### Band gaps in a set of crystals that contain arsenic

The 12 crystals that contain arsenic in the table below are compared by their band gaps, which were computed with VASP 6.6.1 at the r2SCAN+D4 level. All calculations were done on structures that had previously been relaxed with PBE. Unlike the other columns, the mean atomic mass was not calculated but taken from the formula of each crystal.

| crystal | structure | band gap (eV) | mean atomic mass (u) |
|---|---|---|---|
| Li3AsO4 | Pmn2_1 | 4.78 | 19.97 |
| Ga3AlAs4 | P3m1 | 0.79 | 66.98 |
| In4AsP3 | Amm2 | 0.56 | 78.39 |
| GaInAsP | P3m1 | 0.50 | 72.61 |
| GaIn3As2P2 | P-4m2 | 0.41 | 78.25 |
| In2AsP | P-4m2 | 0.32 | 83.88 |
| AlIn3As4 | R3m | 0.30 | 83.89 |
| Ga3Sb2As | P3m1 | 0.00 | 87.94 |
| GaBSbAs | Pmm2 | 0.00 | 69.30 |
| InAs | zinc blende | 0.00 | 94.87 |
| In4Sb3As | Amm2 | 0.00 | 112.44 |
| Ga2InSb2As | P3m1 | 0.00 | 95.45 |

In most cases, the crystals with a higher mean atomic mass are the ones whose band gap is smaller, so the two properties tend to change in opposite directions. Not all crystals fit this pattern, as the case of In2AsP and GaBSbAs shows: the mean atomic mass of In2AsP is higher (83.88 u against 69.30 u), while its band gap is larger (0.32 eV against 0.00 eV).